**A survey of oxygen interstitials: computed maximum shift of a host atom, defect formation energy and density of states near the Fermi level**

For 7 oxygen interstitials, the maximum shift of a host atom, defect formation energy and density of states near the Fermi level listed in the table are results of calculations carried out with VASP 6.6.1 at the r2SCAN level.

| crystal | crystal structure | defect | max. shift of a host atom (Å) | defect formation energy (eV) | DOS within 0.4 eV of the Fermi level (states/eV per atom) |
|---|---|---|---|---|---|
| Ir3RuO8 | Immm | O interstitial, cell of 25 atoms | 0.656 | 3.7 | 0.473 |
| CuPt2W | P4/mmm | O interstitial, cell of 33 atoms | 0.231 | 1.3 | 0.502 |
| Ta | bcc | O interstitial, cell of 33 atoms | 0.370 | -4.1 | 1.075 |
| TaNbCN | P3m1 | O interstitial, cell of 37 atoms | 0.152 | -0.1 | 0.443 |
| YbSi | Cmcm | O interstitial, cell of 33 atoms | 0.289 | -4.8 | 0.255 |
| Si11C | Cm | O interstitial, cell of 37 atoms | 0.471 | -3.0 | 0.060 |
| YHg | CsCl type | O interstitial, cell of 33 atoms | 0.635 | -4.0 | 0.692 |

No consistent connection between the density of states near the Fermi level and the maximum shift of a host atom emerges from these data. Of the crystals in the table, the O interstitial in Ir3RuO8 has the largest maximum shift of a host atom, at 0.656 Å, while the O interstitial in TaNbCN has the smallest, at 0.152 Å.

Only neutral defects are considered, and their energies are stated for atoms exchanged with the pure elements.